The table below lists the minimum direct gaps of 8 crystals that contain silicon, calculated at the HSE06@PBE level with GPAW 26.7.0. Relaxed structures from PBEsol served as the starting point for these calculations. Mean atomic mass is included for reference. It is set by the formula and is not a calculated quantity.

```
crystal               mean atomic mass (u)  minimum direct gap (eV)
SiO2 (I-4m2)                         20.03                    7.464
Na2BeSiO4 (Pc)                       18.38                    6.429
SiGeO4 (P2)                          27.45                    6.345
MgZnSi2O6 (Cm)                       24.18                    5.607
Si3SnO8 (Immm)                       27.58                    5.583
Si7Sn (Cm)                           39.41                    0.889
Sr2Si (antifluorite)                 67.78                    0.800
Si2Sn (P3m1)                         58.29                    0.657
```

SiO2 shows the largest minimum direct gap in the table, at 7.464 eV, whilst Si2Sn shows the smallest, at 0.657 eV. The data suggest that the mean atomic mass is generally lower for crystals with a larger minimum direct gap. SiO2 and Na2BeSiO4 are an exception: the minimum direct gap of SiO2 is larger (7.464 eV against 6.429 eV), but its mean atomic mass of 20.03 u is higher than that of Na2BeSiO4 (18.38 u). The 5 crystals that contain oxygen have a mean minimum direct gap of 6.286 eV, against 0.782 eV for the remainder.